## Screening of films with (010) faces by electron affinity, ionisation energy and band gap

The table below lists the electron affinity, ionisation energy and band gap of 13 films with (010) faces, all calculated with PBE in GPAW 26.7.0. All calculations start from structures relaxed earlier with r2SCAN.

```
crystal	crystal structure	film	electron affinity (eV)	ionisation energy (eV)	band gap (eV)
CaCl2(010)	Pnnm	13.0 Å	2.461	7.7	5.25
CaC2(010)	C2/c	6.1 Å	3.048	4.9	1.86
MgCd2Te2Se(010)	Cm	6.7 Å	3.709	5.5	1.84
RbO(010)	Immm	11.9 Å	1.459	2.5	1.09
Si2Ge(010)	Imm2	11.7 Å, H-capped	3.402	4.4	1.04
Al2GaAs3(010)	Imm2	18.3 Å	4.026	5.0	1.00
Ta2O5(010)	Cmmm	13.1 Å	4.794	5.6	0.79
CdSb(010)	Pbca	8.3 Å	3.785	4.5	0.68
SiGe3(010)	Imm2	13.1 Å, H-capped	3.809	4.2	0.43
Al4GaAs5(010)	Cm	6.0 Å	4.934	5.3	0.39
In3SbP2(010)	Imm2	19.3 Å	4.250	4.6	0.33
Au2O3(010)	Fdd2	12.8 Å	5.764	6.0	0.28
SiGeSnN4(010)	P2_1/m	4.7 Å	5.503	5.7	0.16
```

At the top of the range, the electron affinity of Au2O3(010) is largest, at 5.764 eV. At the bottom sits RbO(010), with 1.459 eV. The electron affinity and the band gap pull in opposite directions. A larger electron affinity usually means a smaller band gap. Not every crystal fits, though. CaC2(010) has an electron affinity of 3.048 eV against 1.459 eV for RbO(010), but its band gap, at 1.86 eV, is larger than the 1.09 eV of RbO(010).